## Computed density, mean nearest-neighbour distance and formation energy for a set of crystals that contain platinum

The table lists the density, mean nearest-neighbour distance and formation energy of 11 crystals that contain platinum, calculated with PBEsol in VASP 6.6.1. Mean atomic masses are derived from the formulas, not from the calculations.

| crystal | density (g/cm³) | mean nearest-neighbour distance (Å) | mean atomic mass (u) | formation energy (eV/atom) |
|---|---|---|---|---|
| NiPtGe (Pmn2_1) | 13.0 | 2.3632 | 108.80 | −0.3299 |
| MnFeNi5Pt (Imma) | 10.9 | 2.4687 | 74.92 | −0.1304 |
| Cu4Pt (Immm) | 12.2 | 2.5134 | 89.85 | −0.0689 |
| CoNi3Pt2 (Cm) | 14.2 | 2.5196 | 104.20 | −0.0325 |
| Fe7PdPt8 (Cmmm) | 15.7 | 2.6368 | 128.62 | −0.1911 |
| PtRu5 (R32) | 14.3 | 2.6483 | 116.74 | 0.0051 |
| PtIr (Cmmm) | 21.7 | 2.6649 | 193.65 | 0.2278 |
| PtRu (C2/m) | 17.3 | 2.6673 | 148.07 | 0.0856 |
| Ti4Pt4SnPb3 (P-43m) | 11.8 | 2.6830 | 142.67 | −0.5970 |
| NbPtRh2 (P4/mmm) | 14.1 | 2.7305 | 123.45 | −0.6232 |
| GaPt9Sn2 (P-3m1) | 18.3 | 2.7765 | 171.91 | −0.4224 |

Crystals with a larger mean nearest-neighbour distance tend to have a higher mean atomic mass. An exception is NbPtRh2: its mean nearest-neighbour distance is larger than that of PtIr (2.7305 Å against 2.6649 Å), yet its mean atomic mass is lower (123.45 u against 193.65 u). GaPt9Sn2 has the largest mean nearest-neighbour distance in the table, 2.7765 Å. The smallest is that of NiPtGe, 2.3632 Å.